For 8 crystals of space group P-4m2 that contain phosphorus, the table gives the minimum direct gap, elastic constant C33 and elastic constant C11 as calculated with PBEsol in VASP 6.6.1.

\begin{tabular}{lrrr}
\hline
crystal & minimum direct gap (eV) & C33 (GPa) & C11 (GPa) \\
\hline
RbCaInP2 & 0.949 & 38.0 & 50.9 \\
In3AsP2 & 0.211 & 88.9 & 110.9 \\
Al3CuP2Te2 & 0.544 & 98.0 & 124.8 \\
Al3CuP2Se2 & 0.900 & 109.8 & 136.6 \\
Ga3InP4 & 1.290 & 124.0 & 149.5 \\
Al2Ga3InP6 & 1.327 & 124.2 & 152.7 \\
Al3CuP2S2 & 1.220 & 119.7 & 155.5 \\
AlGa3P4 & 1.490 & 132.8 & 162.9 \\
\hline
\end{tabular}

The minimum direct gap ranges from 0.211 eV for In3AsP2 to 1.490 eV for AlGa3P4. Crystals with a higher elastic constant C33 tend to have a larger minimum direct gap as well, though not without exception. Al3CuP2Te2 and RbCaInP2 go against this tendency: Al3CuP2Te2 has the higher elastic constant C33 of the two (98.0 GPa against 38.0 GPa), yet its minimum direct gap, 0.544 eV, is smaller than that of RbCaInP2, 0.949 eV. A mean minimum direct gap of 1.369 eV is found for the 3 crystals that contain gallium, compared with 0.765 eV for the rest.